The density, band gap and mean nearest-neighbour distance of selected crystals that contain fluorine, as calculated

This data set lists the density, band gap and mean nearest-neighbour distance of 9 crystals that contain fluorine, all calculated with PBEsol in GPAW.

| crystal | structure | density (g/cm³) | band gap (eV) | mean nearest-neighbour distance (Å) |
|---|---|---|---|---|
| KF | rock salt | 2.592 | 6.151 | 2.65 |
| CsF | CsCl type | 5.443 | 6.031 | 3.11 |
| ScOF | P2_1/c | 3.937 | 4.537 | 2.08 |
| TiTl2F6 | P-3m1 | 6.639 | 3.696 | 2.11 |
| CoF2 | P4_2/mnm | 4.697 | 0.189 | 1.99 |
| MnHgF4 | P-43m | 4.986 | 0.000 | 1.99 |
| ZnWF6 | R-3 | 5.763 | 0.000 | 1.97 |
| Zr2HF | P-4m2 | 5.995 | 0.000 | 2.05 |
| K2AgWF6 | Fm-3m | 4.603 | 0.000 | 2.28 |

Across the table, crystals with a larger mean nearest-neighbour distance tend to have a larger band gap as well, although the trend is not strict. Set against CoF2, K2AgWF6 breaks the pattern: with 2.28 Å its mean nearest-neighbour distance is larger than the 1.99 Å of CoF2, but with 0.000 eV its band gap is smaller than the 0.189 eV of CoF2.